Crystals of space group C2/m, calculated densities of states near the Fermi level

For 11 crystals of space group C2/m, densities of states near the Fermi level were calculated with SCAN using VASP. The results are tabulated below. The calculations use structures relaxed with PBE. Mean atomic masses are taken from the formulas, not from the calculations.

| crystal | mean atomic mass (u) | DOS within 0.2 eV of the Fermi level (states/eV per atom) |
|---|---|---|
| Ta3Nb2C5 | 79 | 0.321 |
| FeCo2Te4 | 98 | 0.393 |
| TiTaAl6 | 49 | 0.312 |
| FeCo2S4 | 43 | 0.208 |
| Cu5Pd | 71 | 0.291 |
| Nb4SiCN2 | 55 | 0.363 |
| FeCo2Se4 | 70 | 0.398 |
| Sc5PN4 | 31 | 0.100 |
| AlBP2 | 25 | 0.239 |
| Si4Ge3 | 47 | 0.326 |
| Ta4Nb2N3 | 106 | 0.359 |

The mean atomic mass and the density of states near the Fermi level largely follow each other: a higher mean atomic mass usually comes with a higher density of states near the Fermi level. The trend does not hold for Ta3Nb2C5 and Nb4SiCN2. With 79 u against 55 u, the mean atomic mass of Ta3Nb2C5 is higher, while its density of states near the Fermi level, 0.321 states/eV per atom against 0.363 states/eV per atom, is lower. Likewise, Cu5Pd combines a higher mean atomic mass than Si4Ge3 (71 u versus 47 u) with a lower density of states near the Fermi level (0.291 states/eV per atom versus 0.326 states/eV per atom). Replacing one element by the next in its group gives no steady trend in the density of states near the Fermi level: FeCo2S4 0.208 states/eV per atom, FeCo2Se4 0.398 states/eV per atom, FeCo2Te4 0.393 states/eV per atom.